For 7 crystals of space group P2_13 that contain selenium, the table gives the lattice parameter a and Debye temperature as calculated with PBEsol in VASP.

```
crystal  a (Å)  elastic Debye temperature (K)
NiBiSe   6.150                         266.38
PdAsSe   6.080                         291.93
IrSbSe   6.186                         345.06
IrAsSe   5.944                         395.96
NiAsSe   5.781                         385.87
PdBiSe   6.425                         211.53
PtBiSe   6.447                         206.23
```

A higher Debye temperature is, for the most part, accompanied by a smaller lattice parameter a. IrSbSe and NiBiSe go against this tendency: IrSbSe has the higher Debye temperature of the two (345.06 K against 266.38 K), yet its lattice parameter a, 6.186 Å, is larger than that of NiBiSe, 6.150 Å.